### Crystals of space group P3m1 that contain oxygen compared by formation energy, effective electron mass and mean nearest-neighbour distance

This table holds formation energy, effective electron mass and mean nearest-neighbour distance for 14 crystals of space group P3m1 that contain oxygen. The values come from PBE calculations in VASP. Whether every crystal listed can be made is not settled by these calculations. Some are known only on paper.

| crystal | formation energy (eV/atom) | electron mass (mₑ) | mean nearest-neighbour distance (Å) |
|---|---|---|---|
| VAl2SbO8 | -2.253 | 0.972 | 1.74 |
| SiGe3O8 | -1.807 | 0.379 | 1.68 |
| BaSrCaMgGe2O8 | -2.451 | 0.388 | 1.94 |
| LuBiO3 | -2.342 | 0.391 | 2.30 |
| K2NaNb3O9 | -2.551 | 0.865 | 2.06 |
| Si2GePbO8 | -1.795 | 0.607 | 1.67 |
| MgZn4CdO6 | -1.546 | 0.144 | 2.01 |
| Ba2Ti3PbO9 | -2.836 | 1.978 | 2.04 |
| MgZn2GeO4 | -1.535 | 0.311 | 2.02 |
| La5AlO9 | -3.156 | 0.894 | 2.32 |
| BaSr2Ti2SnO9 | -2.826 | 1.262 | 2.15 |
| KLiSO | -1.021 | 0.844 | 2.10 |
| La5YO9 | -3.447 | 1.957 | 2.40 |
| CuScO2 | -2.209 | 0.480 | 2.02 |

Crystals with a higher formation energy mostly have a smaller effective electron mass. One exception: KLiSO has a higher formation energy than SiGe3O8 (-1.021 eV/atom against -1.807 eV/atom), while its effective electron mass is larger (0.844 mₑ against 0.379 mₑ). The tendency also fails for Si2GePbO8 and BaSrCaMgGe2O8. Although the formation energy of Si2GePbO8 is higher (-1.795 eV/atom against -2.451 eV/atom), its effective electron mass is larger (0.607 mₑ against 0.388 mₑ for BaSrCaMgGe2O8).